# Elastic constant C44 and formation energy for a set of crystals that contain strontium

For 7 crystals that contain strontium, the elastic constant C44 and formation energy were calculated with MACE-MPA-0, using MACE, and are given in the following table.

```
crystal            structure  C44 (GPa)  formation energy (eV/atom)
KSrIn3P4               P-43m          5                       −0.11
SrZrAg2Sn2               R3m         21                       −0.29
NaSr2BrO6              Fm-3m         43                       −1.54
Sr2TaSnO6             P4/mmm         55                       −2.68
SrHfO3                P4/mbm         94                       −3.54
SrGe2PbO6             P4/mmm        139                       −1.89
SrGeO3      cubic perovskite        148                       −2.35
```

The formation energy and the elastic constant C44 tend to move in opposite directions across the table. A counterexample is provided by SrGe2PbO6 and Sr2TaSnO6. The formation energy is −1.89 eV/atom for SrGe2PbO6 and −2.68 eV/atom for Sr2TaSnO6, so that of SrGe2PbO6 is higher. The elastic constant C44 is 139 GPa for SrGe2PbO6 and 55 GPa for Sr2TaSnO6, so that of SrGe2PbO6 is higher.

The tendency is also violated by SrGeO3 relative to SrHfO3. With −2.35 eV/atom, the formation energy of SrGeO3 is higher than the −3.54 eV/atom of SrHfO3, whereas the elastic constant C44 of SrGeO3 is higher, at 148 GPa against 94 GPa. Of all crystals listed, KSrIn3P4 has the highest formation energy (−0.11 eV/atom) and SrHfO3 the lowest (−3.54 eV/atom).